**Computed mean nearest-neighbour distance and density of crystals that contain iridium**

This log entry collects the mean nearest-neighbour distance and density of 11 crystals that contain iridium, calculated at the PET-OMat-S level in UPET 0.3.1. Unlike the other columns, the mean atomic mass was not obtained from the calculations. It follows from the formula.

```json
[
  {"crystal": "TiNi2IrSi8 (Cmmm)", "mean nearest-neighbour distance (Å)": 2.38, "mean atomic mass (u)": 49, "density (g/cm³)": 5.520},
  {"crystal": "NbIr2RuO8 (Cmm2)", "mean nearest-neighbour distance (Å)": 2.00, "mean atomic mass (u)": 59, "density (g/cm³)": 8.664},
  {"crystal": "Co2Pd2IrSi5 (P4mm)", "mean nearest-neighbour distance (Å)": 2.50, "mean atomic mass (u)": 66, "density (g/cm³)": 8.685},
  {"crystal": "Al4NiIr2Ru (Pmmm)", "mean nearest-neighbour distance (Å)": 2.57, "mean atomic mass (u)": 82, "density (g/cm³)": 10.216},
  {"crystal": "Mn2CoIr (C2/m)", "mean nearest-neighbour distance (Å)": 2.48, "mean atomic mass (u)": 90, "density (g/cm³)": 12.774},
  {"crystal": "PtIrSi2 (P2_1/m)", "mean nearest-neighbour distance (Å)": 2.42, "mean atomic mass (u)": 111, "density (g/cm³)": 12.332},
  {"crystal": "CoIr (R-3m)", "mean nearest-neighbour distance (Å)": 2.60, "mean atomic mass (u)": 126, "density (g/cm³)": 16.155},
  {"crystal": "PtIrRuMo3 (Amm2)", "mean nearest-neighbour distance (Å)": 2.74, "mean atomic mass (u)": 129, "density (g/cm³)": 14.271},
  {"crystal": "LaIr2As2 (P4/nmm)", "mean nearest-neighbour distance (Å)": 2.65, "mean atomic mass (u)": 135, "density (g/cm³)": 11.764},
  {"crystal": "YScIr4 (F-43m)", "mean nearest-neighbour distance (Å)": 2.80, "mean atomic mass (u)": 150, "density (g/cm³)": 14.243},
  {"crystal": "Pt2RhIr (P3m1)", "mean nearest-neighbour distance (Å)": 2.71, "mean atomic mass (u)": 171, "density (g/cm³)": 18.986}
]
```

At the top of the range sits YScIr4, with a mean nearest-neighbour distance of 2.80 Å. NbIr2RuO8 is at the bottom with 2.00 Å. Crystals with a larger mean nearest-neighbour distance tend to have a higher mean atomic mass as well, though not in every case. Compared with PtIrSi2, Co2Pd2IrSi5 has a larger mean nearest-neighbour distance, 2.50 Å against 2.42 Å, and nevertheless a lower mean atomic mass, 66 u against 111 u.